**Calculation of ionisation energy, minimum direct gap and electron affinity for films that contain tellurium**

Below, 13 films that contain tellurium are listed together with their ionisation energy, minimum direct gap and electron affinity, which were obtained from PW91 calculations in GPAW. Before the values were calculated, the structures were relaxed with PBE.

```
crystal            crystal structure    film  ionisation energy (eV)  minimum direct gap (eV)  electron affinity (eV)
Pb3TeSe2(100)                   Immm   8.9 Å                   4.481                      0.9                   3.613
GeSn2Te2Se(010)               P2_1/m   4.3 Å                   4.604                      1.0                   3.688
Ge2SnTe2S(010)                    Cm   8.4 Å                   4.803                      1.0                   4.001
Ge2SnTe2Se(11-20)               P3m1   8.4 Å                   4.836                      0.9                   4.112
Sc2GeTe2Se2(010)                Imm2   8.7 Å                   4.898                      0.8                   4.218
Sb4Te3S3(010)                   C2/m   4.1 Å                   4.962                      1.7                   3.382
PdPtTe2(11-20)                   R3m   4.0 Å                   5.231                      0.4                   4.993
ZnTe(10-10)                 wurtzite  15.1 Å                   5.251                      1.4                   3.819
CdTe(10-10)                 wurtzite   8.1 Å                   5.383                      1.4                   3.953
ZnCd3Te2Se2(010)                  Cm   6.6 Å                   5.471                      1.5                   3.940
MgZnTe2(11-20)                  P3m1   8.9 Å                   5.670                      2.2                   3.478
Mg2TeS(010)                       Cm   6.5 Å                   5.723                      2.4                   3.296
MgTe(10-10)                 wurtzite   4.0 Å                   5.861                      2.8                   3.015
```

A tendency is seen for the minimum direct gap to fall as the electron affinity rises: a larger electron affinity mostly goes with a smaller minimum direct gap. An exception is found in CdTe(10-10) and Pb3TeSe2(100): the electron affinity of CdTe(10-10) is larger (3.953 eV against 3.613 eV), yet its minimum direct gap is larger (1.4 eV against 0.9 eV).

A further exception is found for ZnCd3Te2Se2(010) and GeSn2Te2Se(010): the electron affinity of ZnCd3Te2Se2(010) is larger (3.940 eV against 3.688 eV), yet its minimum direct gap is larger (1.5 eV against 1.0 eV). The 3 crystals that contain magnesium have a mean minimum direct gap of 2.5 eV. For the others, the mean is 1.1 eV.